### Data brief: mean nearest-neighbour distance, work function and surface energy of films with (100) faces that contain indium

This brief covers 15 films with (100) faces that contain indium. For each, it gives mean nearest-neighbour distance, work function and surface energy. The values come from PBEsol calculations run in the unnamed code.

```
crystal	crystal structure	film	mean nearest-neighbour distance (Å)	work function (eV)	surface energy (J/m²)
In(100)	I4/mmm	13.4 Å	3.251	4.0	0.506
La4InTe3(100)	I4/mmm	16.0 Å	3.155	3.2	0.560
InSb(100)	I-4m2	11.6 Å	3.018	4.5	0.331
InPb4Te5(100)	I4/mmm	9.0 Å	3.008	4.1	0.310
Ti2In5(100)	P4/mbm	9.9 Å	2.882	3.9	1.279
In3SbTe2(100)	Immm	4.3 Å	2.879	4.4	0.369
In2Ag(100)	I4/mcm	10.2 Å	2.831	3.9	0.760
InAu3Sb2(100)	I4/mmm	7.9 Å	2.764	4.7	0.757
In3Ru(100)	P4_2/mnm	17.5 Å	2.655	4.1	1.547
InNiAg(100)	I4mm	6.3 Å	2.581	4.3	1.172
InNiPdSb(100)	Pmn2_1	7.3 Å	2.542	4.5	1.180
LaInO(100)	P4/nmm	8.1 Å	2.524	2.9	0.718
V2In(100)	I4/mmm	4.7 Å	2.461	3.7	2.104
Sc3In2N5(100)	C2/m	18.4 Å	2.187	5.1	2.460
Sc4InN5(100)	C2/m	4.6 Å	1.999	3.7	3.380
```

The trend is negative. A larger mean nearest-neighbour distance usually comes with a lower surface energy. Ti2In5(100) and LaInO(100) form an exception. Ti2In5(100) has a larger mean nearest-neighbour distance (2.882 Å against 2.524 Å). Its surface energy is higher all the same (1.279 J/m² against 0.718 J/m²).

In(100) and InPb4Te5(100) form another exception. In(100) has the larger mean nearest-neighbour distance, at 3.251 Å against 3.008 Å. Yet its surface energy is higher, at 0.506 J/m² against 0.310 J/m². For mean nearest-neighbour distance, In(100) leads with 3.251 Å. Sc4InN5(100) comes last with 1.999 Å.